**Calculated values of effective hole mass and volume per atom across crystals that contain scandium**

Using PBEsol as implemented in the unnamed code, we computed the effective hole mass and volume per atom of 16 crystals that contain scandium. The table below summarizes these values.

| crystal | hole mass (mₑ) | volume per atom (Å³) |
|---|---|---|
| ScIn3C3 (P6_3/mmc) | 0.2 | 15.16 |
| ScGa3C3 (P6_3/mmc) | 0.3 | 11.91 |
| LiScRhSb (F-43m) | 0.4 | 16.08 |
| ScAlO3 (R-3c) | 0.9 | 9.40 |
| Y2ScAlO6 (C2/m) | 1.0 | 11.16 |
| ScAlGa2O6 (C2/m) | 1.1 | 10.12 |
| Lu2ScAlO6 (C2/m) | 1.2 | 10.98 |
| ScAlIn2O6 (C2/m) | 1.2 | 11.00 |
| La2ScGaO6 (C2/m) | 1.3 | 12.35 |
| LuScB2O6 (R-3) | 1.4 | 10.54 |
| La2ScAlO6 (C2/m) | 1.5 | 11.89 |
| ScInB2O6 (R-3) | 1.5 | 10.21 |
| ScNbO4 (I4_1/a) | 1.7 | 10.74 |
| ScGaB2O6 (R-3) | 2.0 | 9.26 |
| Sc2AlGaN4 (I-4) | 2.7 | 12.49 |
| Sc2ZrPbO6 (R32) | 2.9 | 12.62 |

Sorting the crystals by effective hole mass brings no visible order to their volume per atom. The effective hole mass ranges from 0.2 mₑ for ScIn3C3 up to 2.9 mₑ for Sc2ZrPbO6.

These results do not indicate whether each crystal can be made in practice, and some of the structures exist only on paper.